### The substitution energy and change in volume per atom of nitrogen-doped crystals

The table lists 20 nitrogen-doped crystals. For each one it gives the substitution energy and change in volume per atom. All values were calculated with MACE-MPA-0 in MACE.

```
crystal	crystal structure	defect	substitution energy (eV)	change in volume (%)
HfTiC2	R-3m	N-doped, cell of 28 atoms	-2.008	-0.5
LiB2C4	Cmmm	N-doped, cell of 28 atoms	-1.213	-1.6
ZrNb3C4	R-3m	N-doped, cell of 32 atoms	-1.094	-0.2
SnC	P6_3mc	N-doped, cell of 48 atoms	-1.052	0.1
SiC	P6_3mc	N-doped, −1% biaxial strain in the (0001) plane, cell of 32 atoms	-1.028	0.0
Si8Ge3C5	P-4	N-doped, cell of 32 atoms	-0.771	0.1
Ta4C3	R3m	N-doped, cell of 28 atoms	-0.578	-0.2
C	I4_1/amd	N-doped, −1% biaxial strain in the (001) plane, cell of 32 atoms	1.121	0.1
HfB2	P6/mmm	N-doped, +1.6% biaxial strain in the (0001) plane, cell of 24 atoms	2.308	-0.9
TiFe4Si3	P4/mmm	N-doped, cell of 32 atoms	2.627	1.0
Ba2TiNbO6	P4/mmm	N-doped, cell of 40 atoms	3.151	1.3
Ag5Pb2O6	P-31m	N-doped, cell of 26 atoms	3.301	-0.5
TiO2	Pbcn	N-doped, cell of 24 atoms	4.361	0.6
GeO2	P4_2/mnm	N-doped, cell of 24 atoms	4.384	0.6
Mg2Zn3O5	R3m	N-doped, cell of 30 atoms	4.499	0.3
NbAlO4	Pbcn	N-doped, cell of 48 atoms	4.771	0.5
La2O3	C2/m	N-doped, −2.4% biaxial strain in the (10-10) plane, cell of 40 atoms	4.771	0.4
HfO2	P4_2/mnm	N-doped, cell of 24 atoms	5.075	0.3
Zr2HfTiO8	Pm	N-doped, cell of 24 atoms	5.096	0.4
Zr2HfGeO8	I-4	N-doped, cell of 24 atoms	5.160	1.0
```

As a rule, the substitution energy goes up with the change in volume per atom. It is a tendency, not a law. N-doped TiFe4Si3 and N-doped HfO2 go against the trend. The change in volume per atom is 1.0 % for N-doped TiFe4Si3 and 0.3 % for N-doped HfO2. But the substitution energy is 2.627 eV for N-doped TiFe4Si3 and 5.075 eV for N-doped HfO2, so it is lower for N-doped TiFe4Si3. N-doped Ba2TiNbO6 breaks the pattern too when set beside N-doped Zr2HfTiO8. It has the larger change in volume per atom of the two, 1.3 % against 0.4 %. Its substitution energy of 3.151 eV is still lower than the 5.096 eV found for N-doped Zr2HfTiO8. The change in volume per atom ranges from −1.6 % for N-doped LiB2C4 up to 1.3 % for N-doped Ba2TiNbO6.

Each defect is neutral. Its energy is given for atoms exchanged with the pure elements.